# Calculated maximum shift of a host atom, outward shift of the neighbours, density of states near the Fermi level and defect formation energy of point defects in crystals that contain silver

We report the maximum shift of a host atom, outward shift of the neighbours, density of states near the Fermi level and defect formation energy of 11 point defects in crystals that contain silver. The values were obtained from PBEsol calculations in Quantum ESPRESSO 7.5.

```
crystal	crystal structure	defect	max. shift of a host atom (Å)	mean outward shift of neighbours (Å)	DOS within 0.4 eV of the Fermi level (states/eV per atom)	defect formation energy (eV)
Mg6AgAu	P4/mmm	Mg-on-Au antisite, cell of 32 atoms	0.102	0.087	0.4	1.744
CdAg	CsCl type	Ag vacancy, cell of 31 atoms	0.112	-0.112	0.3	0.458
FeAgO2	R-3m	Fe vacancy, cell of 27 atoms	0.160	0.153	0.6	1.815
MgAg	R-3m	Ag-on-Mg antisite, cell of 32 atoms	0.074	-0.030	0.3	0.040
MgCdAg2	Heusler	Cd-on-Ag antisite, cell of 32 atoms	0.066	0.050	0.3	0.210
Cu3Ag	Cu3Au type	Cu-on-Ag antisite, cell of 32 atoms	0.055	-0.055	0.3	-0.349
Ag3Au	P-6m2	Ag vacancy (next to 9 Ag and 3 Au), cell of 35 atoms	0.041	-0.031	0.3	0.937
VTlAgF6	F-43m	V vacancy, cell of 35 atoms	0.772	0.329	0.5	7.272
BaAg5	P6/mmm	Ag vacancy (6-fold site), cell of 35 atoms	0.211	0.001	0.4	0.539
AgW3	Cu3Au type	W-on-Ag antisite, cell of 32 atoms	0.016	0.016	0.7	2.204
InAg3	P-3m1	In vacancy, cell of 35 atoms	0.106	-0.059	0.3	0.201
```

The defect formation energy is highest for the V vacancy in VTlAgF6 and lowest for the Cu-on-Ag antisite in Cu3Ag. Crystals with a higher defect formation energy tend to have a higher density of states near the Fermi level as well. The tendency does not hold for the Ag vacancy in Ag3Au and the Ag vacancy in BaAg5. Although the Ag vacancy in Ag3Au has a higher defect formation energy, 0.937 eV compared with 0.539 eV, its density of states near the Fermi level of 0.3 states/eV per atom is lower than the 0.4 states/eV per atom of the Ag vacancy in BaAg5.

The defects carry no charge. Their energies are referenced to the pure elements, with which atoms are exchanged.